### Computed formation energy and maximum zone-centre phonon frequency without LO shift of crystals that contain mercury

I calculated formation energy and maximum zone-centre phonon frequency without LO shift for 14 crystals that contain mercury with PBEsol, using VASP 6.6.1. The results are collected in the table below.

```
crystal            formation energy (eV/atom)  max. phonon at Γ, no LO shift (cm⁻¹)
CuHg2Bi (Heusler)                      0.3333                                  80.9
Hg2PbTe2S (P3m1)                      -0.0953                                 164.9
HgCdTe2 (R3m)                         -0.2589                                 143.6
ZnHg3Se2S2 (P3m1)                     -0.2794                                 273.8
Rb4HgP2 (R-3m)                        -0.3476                                 322.8
Li2HgSn (F-43m)                       -0.3931                                 286.6
LuCuHgAs2 (P3m1)                      -0.4660                                 213.6
Cd4HgSe5 (I-4m2)                      -0.4850                                 194.1
ZnCd3HgSe5 (Cm)                       -0.4990                                 208.7
Zn3Hg2SeS4 (R3m)                      -0.5068                                 333.1
Li2HgSiTe3S (Cm)                      -0.5279                                 489.9
MgHg2S3 (I-4m2)                       -0.5822                                 344.5
Cs2HgTe2 (Pbam)                       -0.7541                                 204.0
MgHg3O4 (P-4m2)                       -0.8345                                 524.9
```

As a rule, the maximum zone-centre phonon frequency without LO shift is lower where the formation energy is higher, though not in every case. This does not hold for Rb4HgP2 and Cs2HgTe2. Although Rb4HgP2 has the higher formation energy (-0.3476 eV/atom against -0.7541 eV/atom), its maximum zone-centre phonon frequency without LO shift of 322.8 cm⁻¹ is higher than that of Cs2HgTe2, 204.0 cm⁻¹. I find the highest maximum zone-centre phonon frequency without LO shift for MgHg3O4 (524.9 cm⁻¹) and the lowest for CuHg2Bi (80.9 cm⁻¹). Among the entries, 3 crystals contain cadmium. Their mean maximum zone-centre phonon frequency without LO shift comes to 182.1 cm⁻¹, while the remaining crystals give 294.5 cm⁻¹.